Calculations with the unnamed code at the HSEsol level furnish the maximum atomic spin moment and gap between filled and empty levels of the 10 point defects in crystals that contain scandium collected in the following table. Before these calculations, the structures were relaxed using PBEsol.

| crystal | crystal structure | defect | max. spin moment of an atom (μB) | gap between filled and empty levels (eV) |
|---|---|---|---|---|
| Sc2O3 | Ia-3 | Sc interstitial, cell of 41 atoms | 0.2 | 0.00 |
| NaScNCl | R3m | Sc-on-Na antisite, cell of 52 atoms | 0.3 | 0.98 |
| Sc3AlO6 | R3 | F interstitial, cell of 41 atoms | 0.3 | 0.36 |
| Ba2ScTaO6 | P4/mmm | Ba vacancy, cell of 29 atoms | 0.3 | 0.00 |
| LuScSi2O7 | C2 | Al-doped, cell of 44 atoms | 0.5 | 1.04 |
| ScAl3Ga2N6 | Cm | Ga vacancy (site 1 of 2), cell of 35 atoms | 0.5 | 0.78 |
| ScInCdO4 | R3m | middle pair of N dopants, cell of 28 atoms | 0.6 | 1.81 |
| ScInN2 | P3m1 | In vacancy, −2% biaxial strain in the (0001) plane, cell of 35 atoms | 0.6 | 0.67 |
| SrSc2ZrO6 | Pmc2_1 | Sc vacancy, cell of 39 atoms | 0.7 | 1.27 |
| Sc2AlInO6 | R3 | Er-doped, cell of 40 atoms | 3.0 | 5.34 |

In most cases, the crystal with the larger gap between filled and empty levels of a given pair is also the one with the larger maximum atomic spin moment. Compare the Sc-on-Na antisite in NaScNCl with the In vacancy in ScInN2: the gap between filled and empty levels is larger for the Sc-on-Na antisite in NaScNCl (0.98 eV, against 0.67 eV), whereas the maximum atomic spin moment is smaller (0.3 μB, against 0.6 μB).